Results for crystals that contain copper: elastic constant C11 and Young's modulus

We computed the elastic constant C11 and Young's modulus of 11 crystals that contain copper at the EAM level in LAMMPS 22 Jul 2025, and the table gathers the values.

```json
[
  {"crystal": "Cu8Pt (I4/mmm)", "C11 (GPa)": 227.8, "Young's modulus (GPa)": 148},
  {"crystal": "Fe4CoNi2Cu (P4/mmm)", "C11 (GPa)": 242.0, "Young's modulus (GPa)": 125},
  {"crystal": "CoCu3Pt2 (P3m1)", "C11 (GPa)": 248.8, "Young's modulus (GPa)": 125},
  {"crystal": "Co2Cu (CdI2 type)", "C11 (GPa)": 261.5, "Young's modulus (GPa)": 161},
  {"crystal": "TiCu2Ag (Heusler)", "C11 (GPa)": 112.3, "Young's modulus (GPa)": 69},
  {"crystal": "Ti2NiCu (P4/nmm)", "C11 (GPa)": 126.3, "Young's modulus (GPa)": 99},
  {"crystal": "Co2Ni2Cu (R-3m)", "C11 (GPa)": 289.5, "Young's modulus (GPa)": 187},
  {"crystal": "CoNi4Cu2Pt (P3m1)", "C11 (GPa)": 256.1, "Young's modulus (GPa)": 157},
  {"crystal": "AlCu2Mo (F-43m)", "C11 (GPa)": 106.2, "Young's modulus (GPa)": 58},
  {"crystal": "CoCu (P4/nmm)", "C11 (GPa)": 242.5, "Young's modulus (GPa)": 150},
  {"crystal": "CoCu7 (P-6m2)", "C11 (GPa)": 221.4, "Young's modulus (GPa)": 131}
]
```

The Young's modulus is highest for Co2Ni2Cu (187 GPa) and lowest for AlCu2Mo (58 GPa). Crystals with a higher elastic constant C11 mostly show a higher Young's modulus too, although not every pair need follow this. Compare CoCu3Pt2 and Cu8Pt. CoCu3Pt2 has the higher elastic constant C11, 248.8 GPa against 227.8 GPa, yet the Young's modulus of CoCu3Pt2, at 125 GPa, is lower than the 148 GPa of Cu8Pt. The 7 crystals that contain cobalt have a mean Young's modulus of 148 GPa, compared with 94 GPa for the rest.